### Calculated outward shift of the neighbours and defect formation energy of point defects in crystals that contain tellurium

The table lists outward shift of the neighbours and defect formation energy for 8 point defects in crystals that contain tellurium, calculated with SevenNet-0 in SevenNet.

| crystal | crystal structure | defect | mean outward shift of neighbours (Å) | defect formation energy (eV) |
|---|---|---|---|---|
| HgZnTe2 | P3m1 | Te vacancy (site 3 of 6), cell of 35 atoms | -0.45 | 1.4 |
| ZnCdTe2 | P-4m2 | Te-on-Cd antisite, cell of 32 atoms | 0.12 | 1.4 |
| Pb2TeO5 | C2/c | O vacancy (site 2 of 3), cell of 31 atoms | -0.07 | 1.7 |
| Sc3BiTe3Se2S | – | Te vacancy (next to 3 Sc), sheet, cell of 19 atoms | 0.26 | 1.7 |
| Mg3Cd3Te2S4 | Pm | Te vacancy (site 1 of 2), cell of 47 atoms | -0.06 | 1.9 |
| KLaTe2 | R-3m | Te vacancy, cell of 27 atoms | 0.20 | 2.2 |
| Ca4Te3Se | Pm-3m | Se vacancy, cell of 31 atoms | 0.30 | 2.6 |
| In2TeC | R3m | In vacancy (3-fold site), −1% biaxial strain in the (0001) plane, cell of 27 atoms | 0.55 | 3.1 |

Where the outward shift of the neighbours is larger, the defect formation energy is usually higher too. Compare the Te-on-Cd antisite in ZnCdTe2 and the O vacancy in Pb2TeO5: the outward shift of the neighbours is larger for the Te-on-Cd antisite in ZnCdTe2 (0.12 Å, against -0.07 Å), but the defect formation energy is lower (1.4 eV, against 1.7 eV). The defects carry no charge. Atoms removed or added are exchanged with the pure elements.